Values of electron affinity and minimum direct gap for a set of films that contain copper

We look at 14 films that contain copper in this table. The columns hold the electron affinity and minimum direct gap. Every value was calculated with VASP using LDA. The structures used here were not relaxed with the same method. They had been relaxed with PBEsol first.

```
crystal            crystal structure                     film  electron affinity (eV)  minimum direct gap (eV)
GaCu2BSe4(100)                   I-4                   10.8 Å                   5.264                      0.4
Cu4SO(110)                     P-43m                    6.4 Å                   4.923                      1.0
Cu2GeS3(010)                      Cc                   11.1 Å                   4.832                      0.4
Cu2O(111)                      Pn-3m                    4.9 Å                   4.785                      0.8
CuAgBrCl(11-20)                 P3m1                    7.9 Å                   4.733                      1.1
AlInCu2O4(11-20)               P-3m1                    7.7 Å                   4.504                      0.4
CuAgS(100)                      Cmcm                    7.8 Å                   4.355                      1.6
CuH(11-20)                  wurtzite                    4.2 Å                   4.110                      0.8
SrCu2S2(101)                  I4/mmm                   10.7 Å                   4.093                      0.6
CuCl(110)                zinc blende                    7.5 Å                   4.053                      1.5
Sc2InCu3O6(11-20)                  –  10 Å, In at the surface                   3.920                      1.1
AlCuO2(11-20)               P6_3/mmc                    7.1 Å                   3.500                      1.6
ScAlCu2O4(010)                  C2/m                    7.6 Å                   2.724                      2.0
CuScO2(11-20)                      –  10 Å, Sc at the surface                   2.381                      2.3
```

Now compare minimum direct gap and electron affinity. Crystals with a larger minimum direct gap mostly have a smaller electron affinity. This is a tendency, not a strict rule. Not every pair follows the trend. For Cu4SO(110) the minimum direct gap is 1.0 eV and the electron affinity is 4.923 eV. For AlInCu2O4(11-20) they are 0.4 eV and 4.504 eV. So Cu4SO(110) has the larger minimum direct gap, but its electron affinity is larger. In this table, 3 crystals contain scandium. Their mean minimum direct gap is 1.8 eV. The remaining crystals average 0.9 eV.